## Calculated densities of states near the Fermi level of crystals of three elements

For 15 crystals of three elements, the densities of states near the Fermi level were calculated with optB88-vdW using CP2K, and the results are collected in the following table. The geometries were taken from an earlier relaxation with rev-vdW-DF2. Of the quantities in the table, the mean atomic mass is the one that follows from the formula rather than from a calculation.

```
crystal,structure,DOS within 0.2 eV of the Fermi level (states/eV per atom),mean atomic mass (u)
Mn2AsP2,P6_3/mmc,0.72,49.35
ReWSe4,P-6m2,0.63,114.32
SiPbN2,P-6m2,0.59,65.82
SiGeN2,P-6m2,0.47,32.18
BaSiN2,P-6m2,0.42,48.36
TiSi2C3,P3m1,0.33,23.34
TaSi2C3,P3m1,0.32,45.53
Si2SnC3,P3m1,0.31,35.15
Hf2TaSe6,P-3m1,0.28,112.42
Si2GeC3,P3m1,0.24,27.47
HfSi2C3,P3m1,0.23,45.12
TlAuH4,Cmmm,0.08,67.56
YAuH4,Cmmm,0.08,48.32
AlAuH4,Cmmm,0.01,38.00
GaAuH4,Cmmm,0.01,45.12
```

Although the mean atomic mass of BaSiN2 (48.36 u) is close to that of YAuH4 (48.32 u), the density of states near the Fermi level is 0.42 states/eV per atom for the one and 0.08 states/eV per atom for the other. Neither a rising nor a falling tendency of the density of states near the Fermi level with the mean atomic mass can be made out in these data. Averaged over the 4 crystals that contain gold, the density of states near the Fermi level is 0.04 states/eV per atom, compared with 0.41 states/eV per atom for the others.